### A table of density of states at the Fermi level and Fermi velocity for crystals of three elements

Using PBE in CP2K 2026.2, we calculated the density of states at the Fermi level and Fermi velocity of 6 crystals of three elements, and the results are listed below. The structures used here had been relaxed beforehand with a different method, PBEsol. Unlike the other columns, the mean atomic mass comes straight from the formula rather than from the calculations.

| crystal | structure | DOS at the Fermi level (states/eV per atom) | mean Fermi velocity (×10⁵ m/s) | mean atomic mass (u) |
|---|---|---|---|---|
| NiSiN2 | P3m1 | 0.6 | 2.537 | 28.70 |
| TiCoCu2 | P4mm | 0.5 | 3.377 | 58.47 |
| ZrVC2 | P4/mmm | 0.5 | 4.076 | 41.55 |
| Ti2CN | P4/mmm | 0.3 | 6.080 | 30.44 |
| Hg2TeS | R-3m | 0.5 | 7.521 | 140.21 |
| In2TeS | R-3m | 0.5 | 8.004 | 97.32 |

Of all entries, In2TeS has the highest Fermi velocity at 8.004 ×10⁵ m/s, and NiSiN2 has the lowest Fermi velocity at 2.537 ×10⁵ m/s. A higher mean atomic mass mostly comes with a higher Fermi velocity in this table, though not in every case. Exceptions exist. For TiCoCu2, the mean atomic mass is 58.47 u and the Fermi velocity 3.377 ×10⁵ m/s, for Ti2CN they are 30.44 u and 6.080 ×10⁵ m/s, so the mean atomic mass of TiCoCu2 is higher while its Fermi velocity is lower.